Calculated density of states near the Fermi level and work function of films with (110) faces

Calculations with rev-vdW-DF2 in CP2K supply the density of states near the Fermi level and work function of the 15 films with (110) faces gathered in the following table. Prior to the calculations, PBEsol was used to relax the crystal structures.

<table>
<tr><th>crystal</th><th>crystal structure</th><th>film</th><th>DOS within 0.2 eV of the Fermi level (states/eV per atom)</th><th>work function (eV)</th></tr>
<tr><td>Ti2ZnPd(110)</td><td>P4/mmm</td><td>4.5 Å</td><td>1.666</td><td>4.70</td></tr>
<tr><td>Ti(110)</td><td>fcc</td><td>8.6 Å</td><td>1.506</td><td>3.37</td></tr>
<tr><td>Hf3TiAl4(110)</td><td>–</td><td>12 Å, Ti at the surface</td><td>1.029</td><td>3.71</td></tr>
<tr><td>HfAl(110)</td><td>–</td><td>12 Å, Hf at the surface</td><td>0.924</td><td>3.45</td></tr>
<tr><td>TiFe(110)</td><td>–</td><td>8 Å, Fe at the surface</td><td>0.907</td><td>4.65</td></tr>
<tr><td>Ti2FeRu(110)</td><td>–</td><td>8 Å, Ru at the surface</td><td>0.738</td><td>4.98</td></tr>
<tr><td>MoSiGe(110)</td><td>I4mm</td><td>4.6 Å</td><td>0.722</td><td>4.53</td></tr>
<tr><td>TiAl2Cu(110)</td><td>P4/mmm</td><td>8.1 Å</td><td>0.572</td><td>4.38</td></tr>
<tr><td>YRh(110)</td><td>CsCl type</td><td>4.8 Å</td><td>0.557</td><td>3.56</td></tr>
<tr><td>ZnPdRuPb(110)</td><td>P4mm</td><td>9.1 Å</td><td>0.555</td><td>4.53</td></tr>
<tr><td>ScTaB2(110)</td><td>Pmn2_1</td><td>8.4 Å</td><td>0.524</td><td>3.98</td></tr>
<tr><td>LiCdAg2(110)</td><td>–</td><td>9 Å, Cd at the surface</td><td>0.386</td><td>3.94</td></tr>
<tr><td>CuAu3(110)</td><td>P4/mmm</td><td>8.1 Å</td><td>0.317</td><td>5.33</td></tr>
<tr><td>Zr4TaC5(110)</td><td>I4/mmm</td><td>4.6 Å</td><td>0.259</td><td>3.38</td></tr>
<tr><td>Hf4NbC5(110)</td><td>I4/mmm</td><td>9.1 Å</td><td>0.206</td><td>4.19</td></tr>
</table>

In this table the density of states near the Fermi level and the work function show no clear relation.